Each row of the table belongs to one of 7 crystals of space group Cm and gives band gap, volume per atom and formation energy, calculated with LDA in CP2K 2026.2.

| crystal | band gap (eV) | volume per atom (Å³) | formation energy (eV/atom) |
|---|---|---|---|
| MnZnSe2 | 1.000 | 22.28 | -0.49 |
| AlGaIn3P5 | 0.998 | 22.75 | -0.33 |
| Al2GaSb2P | 0.722 | 25.10 | -0.28 |
| Mg2CuGeO4 | 0.000 | 10.03 | -1.82 |
| Si8GeSn3 | 0.000 | 24.34 | 0.22 |
| In5BiSb4 | 0.000 | 34.34 | -0.08 |
| Ge2BiSbTe2Se3 | 0.000 | 27.25 | -0.13 |

On the whole, the crystals with a larger volume per atom are also those with a higher formation energy, with some exceptions. Against the trend, the formation energy of Ge2BiSbTe2Se3 (-0.13 eV/atom) is lower than that of Si8GeSn3 (0.22 eV/atom), even though the volume per atom of Ge2BiSbTe2Se3 is larger, 27.25 Å³ against 24.34 Å³. Looking at the formation energy alone, the range runs from -1.82 eV/atom for Mg2CuGeO4 to 0.22 eV/atom for Si8GeSn3. Usually the band gaps from LDA fall below the measured ones.